**Calculated formation energy and density for crystals that contain carbon**

The formation energy and density shown for the following 20 crystals that contain carbon were obtained by calculation, with PBEsol as the method and VASP 6.6.1 as the code.

<table>
<tr><th>crystal</th><th>structure</th><th>formation energy (eV/atom)</th><th>density (g/cm³)</th></tr>
<tr><td>Ti4CN3</td><td>R-3m</td><td>−1.71</td><td>5.39</td></tr>
<tr><td>Zr4Al2CO</td><td>P-3m1</td><td>−1.11</td><td>5.65</td></tr>
<tr><td>TiNb3C2N2</td><td>R3m</td><td>−1.09</td><td>7.47</td></tr>
<tr><td>ZrHf3C4</td><td>P4/mmm</td><td>−1.01</td><td>11.35</td></tr>
<tr><td>TiCrCN</td><td>Cm</td><td>−0.86</td><td>5.82</td></tr>
<tr><td>TiTa2VC4</td><td>P2/m</td><td>−0.70</td><td>10.37</td></tr>
<tr><td>NbW3CN3</td><td>P3m1</td><td>−0.50</td><td>14.05</td></tr>
<tr><td>HfTa4W2C7</td><td>R3m</td><td>−0.50</td><td>14.74</td></tr>
<tr><td>TiVCr2C2</td><td>P4mm</td><td>−0.49</td><td>6.16</td></tr>
<tr><td>TaNbMoC3</td><td>I4mm</td><td>−0.41</td><td>10.47</td></tr>
<tr><td>VMoC</td><td>I-4m2</td><td>−0.26</td><td>7.57</td></tr>
<tr><td>CaTiB4C4</td><td>P4/m</td><td>−0.24</td><td>3.28</td></tr>
<tr><td>Ta2NbC3</td><td>P-62m</td><td>−0.23</td><td>11.98</td></tr>
<tr><td>Ca3Hf3Cd2C2</td><td>P-4m2</td><td>−0.08</td><td>7.28</td></tr>
<tr><td>CaP2C</td><td>R-3m</td><td>0.03</td><td>1.80</td></tr>
<tr><td>Y2MgC2</td><td>P-6m2</td><td>0.20</td><td>4.20</td></tr>
<tr><td>CdHg2C3N6</td><td>C2/m</td><td>0.33</td><td>6.42</td></tr>
<tr><td>MgSnSeC</td><td>R3m</td><td>0.40</td><td>4.50</td></tr>
<tr><td>Ag6CS</td><td>P-6m2</td><td>0.66</td><td>8.83</td></tr>
<tr><td>Ge3Pb5C2</td><td>I-4m2</td><td>0.87</td><td>8.21</td></tr>
</table>

Among these crystals, HfTa4W2C7 has the highest density (14.74 g/cm³) and CaP2C the lowest (1.80 g/cm³). The formation energy does not follow the density in any clear way across this set. The mean density is 11.89 g/cm³ among the 4 crystals that contain tantalum and 6.75 g/cm³ among those that do not.

Whether every crystal here can be made is beyond what these calculations show. Some of them exist only on paper.